**Calculated minimum direct gap and ionisation energy of films with (010) faces**

For 8 films with (010) faces, the minimum direct gap and ionisation energy were obtained from HSE06@PBE calculations carried out with GPAW, and the results are collected in the following table. The atomic positions and cell shapes had been optimized beforehand with PBEsol.

| crystal | crystal structure | film | minimum direct gap (eV) | ionisation energy (eV) |
|---|---|---|---|---|
| Al2SiGeO7(010) | Cm | 7.9 Å | 4.812 | 8.771 |
| LiHC2O2(010) | P-1 | 9.4 Å | 4.467 | 7.255 |
| AlBN2(010) | Cm | 8.1 Å | 3.311 | 5.603 |
| AlInP2(010) | Cm | 4.0 Å | 2.910 | 6.259 |
| Al3InAs4(010) | Cm | 4.1 Å | 2.679 | 5.899 |
| AlGaAsP(010) | Pmc2_1 | 20.4 Å | 1.949 | 5.555 |
| AlIn2P3(010) | Imm2 | 6.1 Å | 1.669 | 5.657 |
| GeSnS2(010) | Cm | 7.8 Å | 1.426 | 4.999 |

A larger minimum direct gap is usually accompanied by a higher ionisation energy in this table. Not every pair follows the trend. AlBN2(010), whose minimum direct gap is larger than that of Al3InAs4(010) (3.311 eV versus 2.679 eV), has an ionisation energy of 5.603 eV, which is lower than the 5.899 eV found for Al3InAs4(010). Those 3 crystals in the table that contain phosphorus average 2.176 eV in minimum direct gap, while the others average 3.339 eV.